**Table of mean nearest-neighbour distance, density and formation energy for crystals of four elements**

This table covers 14 crystals of four elements. It gives their mean nearest-neighbour distance, density and formation energy, calculated with rev-vdW-DF2. The program was VASP. The mass column needs no calculation. The formula fixes it.

\begin{tabular}{lrrrrr}
\hline
crystal & structure & mean nearest-neighbour distance (Å) & mean atomic mass (u) & density (g/cm³) & formation energy (eV/atom) \\
\hline
Ge2Pb2TeSe3 & Pm & 2.7947 & 115.5 & 6.7 & -0.31 \\
CdPbSeS & Amm2 & 2.7501 & 107.7 & 7.1 & -0.40 \\
Sc2GeTe2Se2 & R3m & 2.7225 & 82.2 & 5.0 & -1.08 \\
TaMoTe3Se & P-3m1 & 2.7095 & 123.1 & 8.2 & -0.35 \\
Ge2BiSb3S8 & R3m & 2.6773 & 69.7 & 4.9 & -0.35 \\
Nb2W2Te5Se3 & P3m1 & 2.6747 & 119.0 & 8.2 & -0.40 \\
NbReTe2Se2 & P-6m2 & 2.6664 & 115.4 & 8.1 & -0.24 \\
Ta2W2Te3Se5 & P3m1 & 2.6263 & 125.6 & 9.0 & -0.47 \\
PtMoTeSe3 & P3m1 & 2.5897 & 109.3 & 8.2 & -0.17 \\
W3MoTe2Se6 & P-6m2 & 2.5804 & 114.7 & 8.8 & -0.44 \\
ZrReSe2S2 & P-6m2 & 2.5510 & 83.2 & 6.5 & -0.72 \\
Re4TeSe4S3 & Pm & 2.4613 & 107.0 & 8.8 & -0.25 \\
GaAsP2Se6 & P2\_1 & 2.3163 & 68.0 & 4.6 & -0.07 \\
InAgH2O2 & Amm2 & 1.4312 & 42.8 & 6.1 & -0.61 \\
\hline
\end{tabular}

GaAsP2Se6 has the highest formation energy in the table, −0.07 eV/atom. Sc2GeTe2Se2 has the lowest formation energy, −1.08 eV/atom. There is no clear link between the mean atomic mass and the formation energy in these data.